### Calculated maximum atomic spin moment, work function and density of states near the Fermi level of films that contain manganese

The table lists the maximum atomic spin moment, work function and density of states near the Fermi level of 13 films that contain manganese. All values were calculated with LDA in SIESTA. Before these calculations, all structures had been relaxed with PBE.

```
crystal         crystal structure                    film  max. spin moment of an atom (μB)  work function (eV)  DOS within 0.2 eV of the Fermi level (states/eV per atom)
MnAlNi(11-20)            P6_3/mmc                   4.1 Å                              3.30                4.67                                                       1.16
MnNi2Sn(110)              Heusler                   6.4 Å                              3.97                4.61                                                       0.62
MnCoSi(100)                  Pnma                  11.4 Å                              3.70                3.99                                                       0.79
MnTe(10-10)             NiAs type                  14.6 Å                              4.11                4.88                                                       0.75
Mn2GaSi(100)               Pmn2_1                   3.8 Å                              2.83                4.62                                                       0.86
Mn3Ga2Fe3(111)                  –  8 Å, Mn at the surface                              3.22                4.54                                                       1.28
MnAlAu2(110)              Heusler                   6.8 Å                              4.11                4.80                                                       0.50
MnFe6Co(010)                    –  8 Å, Mn at the surface                              3.27                4.75                                                       1.12
Mn3Sn(0001)              P6_3/mmc                   8.6 Å                              2.93                4.51                                                       1.26
MnFeTe2(10-10)              P-3m1                  14.4 Å                              3.86                4.79                                                       0.94
MnNiAs(110)          half-Heusler                  10.0 Å                              4.03                4.52                                                       0.41
MnPt3(111)             Cu3Au type                   9.1 Å                              4.10                5.46                                                       1.05
NaMnP(100)                 P4/nmm                   9.4 Å                              2.81                3.08                                                       0.58
```

- In most cases, a larger work function goes with a larger maximum atomic spin moment.
- One exception concerns Mn2GaSi(100) and MnCoSi(100). Of the two, Mn2GaSi(100) has the larger work function, at 4.62 eV compared with 3.99 eV. Its maximum atomic spin moment of 2.83 μB is nevertheless smaller than the 3.70 μB found for MnCoSi(100).
- A similar work function does not imply a similar maximum atomic spin moment. Mn3Ga2Fe3(111) and MnNiAs(110) have work functions of 4.54 eV and 4.52 eV but maximum atomic spin moments of 3.22 μB and 4.03 μB.